# Calculated net spin moment per atom, formation energy and volume per atom of crystals that contain calcium

I've put the net spin moment per atom, formation energy and volume per atom of 9 crystals that contain calcium into the table below. The figures come from PBE calculations run in VASP 6.6.1. I worked out the mean atomic mass from each formula, so it isn't a product of the calculations.

| crystal | structure | net moment per atom (μB) | mean atomic mass (u) | formation energy (eV/atom) | volume per atom (Å³) |
|---|---|---|---|---|---|
| Ca3Ga7Ni2 | R-3m | 0.00 | 60 | -0.435 | 18.6 |
| Ca5Ni9As7 | P-6 | 0.00 | 60 | -0.650 | 16.9 |
| CaNi2B2 | Fddd | 0.00 | 36 | -0.265 | 12.6 |
| CaNi2BiSb | P4/nmm | 0.00 | 98 | -0.388 | 21.2 |
| CaGa3Ni2 | Cmcm | 0.00 | 61 | -0.481 | 16.6 |
| CaAl8Fe4 | Fmm2 | 0.00 | 37 | -0.353 | 14.7 |
| Ca2TaVO6 | P4/mmm | 0.19 | 41 | -2.807 | 12.3 |
| CaMnSO | Pmmm | 0.97 | 36 | -1.483 | 17.6 |
| CaEuMn4P4 | P2/m | 1.48 | 54 | -0.749 | 17.0 |

Broadly, the higher the formation energy, the smaller the net spin moment per atom, though the rule is not strict. Take CaEuMn4P4 and Ca2TaVO6, which do not fit: the formation energy of CaEuMn4P4 is higher (-0.749 eV/atom, against -2.807 eV/atom for Ca2TaVO6), whilst its net spin moment per atom is larger (1.48 μB, against 0.19 μB). The 5 crystals that contain nickel have a mean formation energy of -0.444 eV/atom, compared with -1.348 eV/atom for the rest. Of all the crystals here, CaNi2B2 has the highest formation energy (-0.265 eV/atom) and Ca2TaVO6 the lowest (-2.807 eV/atom).